### Calculated mean nearest-neighbour distance, density of states near the Fermi level and work function for films that contain aluminium

We start from 18 films that contain aluminium. For each of them the table gives the mean nearest-neighbour distance, density of states near the Fermi level and work function, calculated at the PBEsol level with the unnamed code.

| crystal | crystal structure | film | mean nearest-neighbour distance (Å) | DOS within 0.2 eV of the Fermi level (states/eV per atom) | work function (eV) |
|---|---|---|---|---|---|
| AlNiCu(11-20) | P3m1 | 4.0 Å | 2.385 | 0.76 | 4.5 |
| Al2NiCu(110) | P4/mmm | 6.1 Å | 2.468 | 0.41 | 4.8 |
| ThAl2(11-20) | P6/mmm | 6.6 Å | 2.796 | 0.96 | 4.1 |
| Al4Ni3(001) | C2/m | 6.2 Å | 2.395 | 0.63 | 4.7 |
| TiTaAl2Ru4(11-20) | R-3m | 10.7 Å | 2.562 | 0.42 | 4.7 |
| Al3Cu4(11-20) | R-3m | 5.4 Å | 2.473 | 0.43 | 4.3 |
| TiTaAl4(010) | Amm2 | 9.7 Å | 2.723 | 0.53 | 4.4 |
| AlAg8(100) | I4/mmm | 8.5 Å | 2.780 | 0.31 | 4.4 |
| Ti2AlO5(001) | Cmcm | 4.8 Å | 1.808 | 0.58 | 3.5 |
| AlCu(11-20) | R-3m | 4.1 Å | 2.538 | 0.61 | 4.6 |
| Ta2AlC(11-20) | P6_3/mmc | 7.7 Å | 2.279 | 0.68 | 3.8 |
| AlPd16Si(001) | – | 8 Å, Si at the surface | 2.552 | 1.22 | 5.1 |
| Y2Mn2AlSb(010) | Amm2 | 5.9 Å | 2.688 | 0.98 | 3.5 |
| AlInPd16(001) | – | 8 Å, In at the surface | 2.686 | 1.21 | 5.1 |
| Al2RhRu(110) | P4/mmm | 10.5 Å | 2.548 | 0.60 | 4.8 |
| TaNbAl6(010) | C2/m | 5.7 Å | 2.693 | 0.69 | 4.4 |
| Zr2AlC(10-10) | P6_3/mmc | 14.2 Å | 2.409 | 0.53 | 3.8 |
| NbAl5Ni2(100) | I4/mmm | 7.9 Å | 2.465 | 0.36 | 4.4 |

The density of states near the Fermi level does not follow the mean nearest-neighbour distance in any recognisable way in this set. Compare TiTaAl4(010) and AlInPd16(001). The mean nearest-neighbour distance hardly differs (2.723 Å against 2.686 Å), while the density of states near the Fermi level differs clearly (0.53 states/eV per atom against 1.21 states/eV per atom).